Point defects in crystals that contain tungsten compared by defect formation energy, outward shift of the neighbours and maximum shift of a host atom

These 10 point defects in crystals that contain tungsten are listed with their defect formation energy, outward shift of the neighbours and maximum shift of a host atom, which we calculated with PBE+D3(BJ) in the unnamed code.

| crystal | crystal structure | defect | defect formation energy (eV) | mean outward shift of neighbours (Å) | max. shift of a host atom (Å) |
|---|---|---|---|---|---|
| WSe2 | P6_3/mmc | Se-on-W antisite, −1.2% biaxial strain in the (0001) plane, cell of 24 atoms | 5.93 | 0.1 | 0.2 |
| VWMo2S8 | Imm2 | S-on-Mo antisite, cell of 24 atoms | 6.28 | 0.1 | 0.1 |
| WMo3S8 | Pmm2 | S vacancy (site 1 of 4), cell of 23 atoms | 3.38 | 0.0 | 0.0 |
| W2SeS3 | P3m1 | W vacancy (next to 6 S), +1% biaxial strain in the (0001) plane, cell of 23 atoms | 6.31 | 0.0 | 0.1 |
| NbWS4 | P-6m2 | Nb-on-W antisite, cell of 24 atoms | −0.70 | 0.0 | 0.0 |
| W3MoS8 | Imm2 | W vacancy (site 2 of 2), cell of 23 atoms | 6.16 | 0.0 | 0.4 |
| WMo3Se3S5 | Pm | Mo vacancy (next to 4 S and 2 Se), cell of 23 atoms | 5.82 | 0.0 | 0.4 |
| VWS4 | Amm2 | V-on-W antisite, −3% biaxial strain in the (10-10) plane, cell of 24 atoms | −0.09 | −0.1 | 0.1 |
| WMo3Se8 | P-6m2 | W-on-Mo antisite (site 1 of 2), cell of 48 atoms | 0.34 | 0.0 | 0.0 |
| TaWMo2S8 | Imm2 | Mo vacancy, cell of 23 atoms | 6.39 | 0.1 | 0.6 |

Looking at defect formation energy, the range runs from −0.70 eV for the Nb-on-W antisite in NbWS4 up to 6.39 eV for the Mo vacancy in TaWMo2S8. On the whole, the crystals with a higher defect formation energy are also the ones with a larger maximum shift of a host atom.

The trend fails for the W vacancy in W2SeS3 and the Mo vacancy in WMo3Se3S5. The W vacancy in W2SeS3 leads in defect formation energy, 6.31 eV to 5.82 eV, and yet its maximum shift of a host atom of 0.1 Å is smaller than the 0.4 Å of the Mo vacancy in WMo3Se3S5. The S-on-Mo antisite in VWMo2S8 and the Mo vacancy in TaWMo2S8 match in defect formation energy, 6.28 eV to 6.39 eV, yet differ clearly in maximum shift of a host atom, 0.1 Å to 0.6 Å. All defects here are neutral. Their energies are for atoms exchanged with the pure elements.